**Densities across crystals that contain lead**

We run PBEsol calculations in VASP 6.6.1 on 10 crystals that contain lead and collect their densities in the table below. Unlike the other columns, the mean atomic mass follows from the formula rather than from the calculations.

| crystal | structure | density (g/cm³) | mean atomic mass (u) |
|---|---|---|---|
| HgPb3S4 | Pm-3m | 8.1 | 118.80 |
| BaAl2PbO6 | P4/mmm | 7.3 | 49.45 |
| PbTiO3 | Imma | 8.3 | 60.61 |
| PbGeO3 | cubic perovskite | 9.6 | 65.57 |
| Si3Pb | R3m | 5.0 | 72.86 |
| CdAu2PbTeS3 | Cm | 7.3 | 117.17 |
| GePb3Se4 | Pm-3m | 7.8 | 126.26 |
| GeSnPb2 | P3m1 | 7.8 | 151.44 |
| WPbO5 | Pm | 8.1 | 67.29 |
| VPb2BiO6 | Pmm2 | 8.0 | 77.03 |

PbGeO3 has the highest density in the table, 9.6 g/cm³, and Si3Pb has the lowest, 5.0 g/cm³. In this table, density and mean atomic mass don't track each other in any clear way. The density doesn't separate HgPb3S4 from VPb2BiO6 (8.1 g/cm³ against 8.0 g/cm³), but the mean atomic mass does: 118.80 u against 77.03 u. If we split the table, the 5 crystals that contain oxygen average 8.3 g/cm³ in density, while the rest average 7.2 g/cm³.